Table of volume per atom and density of states near the Fermi level for crystals that contain germanium

Below are 19 crystals that contain germanium. For each, the table gives volume per atom and density of states near the Fermi level as calculated with PBEsol in GPAW.

| crystal | structure | volume per atom (Å³) | DOS within 0.2 eV of the Fermi level (states/eV per atom) |
|---|---|---|---|
| Ge2SnTe2Se | P-3m1 | 25.74 | 0.03 |
| LiInGe | half-Heusler | 20.73 | 0.04 |
| Ge4SnPb | P3m1 | 27.59 | 0.12 |
| Ge3Sn | P2_1/m | 25.65 | 0.14 |
| Si3GeSn2 | P3m1 | 25.05 | 0.23 |
| YAlGe | Cmcm | 19.84 | 0.26 |
| Ti2SiGe | Pmn2_1 | 15.09 | 0.30 |
| NiPtGe2 | Pmn2_1 | 14.77 | 0.30 |
| CoNiSiGe | Pm | 12.33 | 0.38 |
| Ta2Nb2Si3Ge | Pm | 15.90 | 0.40 |
| TiMoSi2Ge2 | C2 | 14.36 | 0.46 |
| TaGaGeC | R3m | 16.39 | 0.51 |
| PdGe | I-4m2 | 16.62 | 0.52 |
| Ni2HgGe | Heusler | 13.79 | 0.56 |
| TiCoGe2 | Pmn2_1 | 13.94 | 0.59 |
| Pd4PtGe | P-6m2 | 14.85 | 0.81 |
| VCo3Si3Ge | R3 | 11.71 | 0.94 |
| YFe2Ge2 | I4/mmm | 15.58 | 0.96 |
| Co3Mo3SiGe2 | P-6 | 12.89 | 1.29 |

The density of states near the Fermi level of Co3Mo3SiGe2 is 1.29 states/eV per atom, the highest here. The density of states near the Fermi level of Ge2SnTe2Se is 0.03 states/eV per atom, the lowest here. Volume per atom and density of states near the Fermi level tend to move in opposite directions. Where the volume per atom is larger, the density of states near the Fermi level is mostly lower. An example that breaks the trend is YFe2Ge2, whose volume per atom of 15.58 Å³ is larger than the 12.33 Å³ of CoNiSiGe, but whose density of states near the Fermi level of 0.96 states/eV per atom is higher than the 0.38 states/eV per atom of CoNiSiGe. PdGe and NiPtGe2 do not follow the trend either. The volume per atom of PdGe (16.62 Å³) is larger than that of NiPtGe2 (14.77 Å³), but the density of states near the Fermi level of PdGe (0.52 states/eV per atom) is higher than the density of states near the Fermi level of NiPtGe2 (0.30 states/eV per atom). The mean density of states near the Fermi level is 0.13 states/eV per atom over the 4 crystals that contain tin. Over the others it is 0.55 states/eV per atom. Compare NiPtGe2 with Pd4PtGe. Volume per atom: 14.77 Å³ and 14.85 Å³, nearly the same. Density of states near the Fermi level: 0.30 states/eV per atom and 0.81 states/eV per atom, clearly different.